Calculated formation energy and net spin moment per atom for crystals that contain iron

The table lists the formation energy and net spin moment per atom of 15 crystals that contain iron, calculated with PBEsol in VASP.

| crystal | structure | formation energy (eV/atom) | net moment per atom (μB) |
|---|---|---|---|
| Fe2Pd | Immm | 0.063 | 1.96 |
| FeCoNi | P3m1 | 0.036 | 1.56 |
| Fe2Ni3Pd3 | Pm | 0.013 | 1.05 |
| Fe2CoNi2Pd3 | Amm2 | -0.023 | 1.25 |
| Fe5CoNi4 | P2/m | -0.028 | 1.63 |
| Fe2CoNi5 | P4/mmm | -0.070 | 1.27 |
| V2FeCoNi6Pd6 | I-42m | -0.084 | 0.52 |
| Fe5Ni2Pt3 | P4/mmm | -0.109 | 1.60 |
| Fe3Ni3Pt2 | P-4m2 | -0.129 | 1.39 |
| MnFe2Ni2Pt3 | Pmm2 | -0.151 | 1.45 |
| Mn3Fe3Si2 | P-6m2 | -0.297 | 0.99 |
| FeCu3S4 | P-43m | -0.306 | 0.38 |
| VAl2Fe4W | P4/mmm | -0.364 | 0.09 |
| LiFeS2 | C2/m | -0.747 | 0.00 |
| La3Al2FeO9 | P4/mmm | -3.122 | 0.16 |

The formation energy and the net spin moment per atom tend to rise together: a higher formation energy usually comes with a larger net spin moment per atom. Fe2Ni3Pd3 and Fe5Ni2Pt3 run counter to this tendency. The formation energy of Fe2Ni3Pd3 (0.013 eV/atom) exceeds that of Fe5Ni2Pt3 (-0.109 eV/atom), whereas the net spin moment per atom of Fe2Ni3Pd3 (1.05 μB) is smaller than that of Fe5Ni2Pt3 (1.60 μB). The formation energy is highest for Fe2Pd, at 0.063 eV/atom, and lowest for La3Al2FeO9, at -3.122 eV/atom. The 9 crystals that contain nickel have a mean formation energy of -0.061 eV/atom, the others a mean of -0.795 eV/atom.